Listed are 8 crystals of space group Cmmm that contain tungsten together with their maximum zone-centre phonon frequency without LO shift, Debye temperature and volume per atom. The numbers come from calculations with EAM, run in LAMMPS. Keep in mind that the mean atomic mass is simply worked out from the formula and is not an output of the calculations.

| crystal | mean atomic mass (u) | max. phonon at Γ, no LO shift (cm⁻¹) | elastic Debye temperature (K) | volume per atom (Å³) |
|---|---|---|---|---|
| TaW | 182.39 | 198.51 | 313.20 | 16.8 |
| TaW3 | 183.12 | 222.29 | 343.79 | 16.3 |
| TaW5 | 183.36 | 225.69 | 355.03 | 16.1 |
| TaW7 | 183.48 | 233.37 | 360.92 | 16.1 |
| CoW7 | 168.23 | 237.65 | 365.46 | 15.6 |
| TaW4Mo3 | 150.52 | 255.66 | 380.44 | 16.0 |
| WMo | 139.90 | 266.91 | 408.85 | 15.8 |
| TaWMo4 | 124.77 | 269.50 | 397.11 | 16.0 |

Of all entries, WMo has the highest Debye temperature (408.85 K) and TaW has the lowest Debye temperature (313.20 K). Crystals with a higher maximum zone-centre phonon frequency without LO shift tend to have a higher Debye temperature as well, though the trend has exceptions. The trend does not hold for TaWMo4 compared with WMo. Although TaWMo4 has the higher maximum zone-centre phonon frequency without LO shift, 269.50 cm⁻¹ against 266.91 cm⁻¹, its Debye temperature of 397.11 K is lower than the 408.85 K of WMo. Averaged over the 3 crystals that contain molybdenum, the Debye temperature is 395.47 K, compared with 347.68 K for the rest.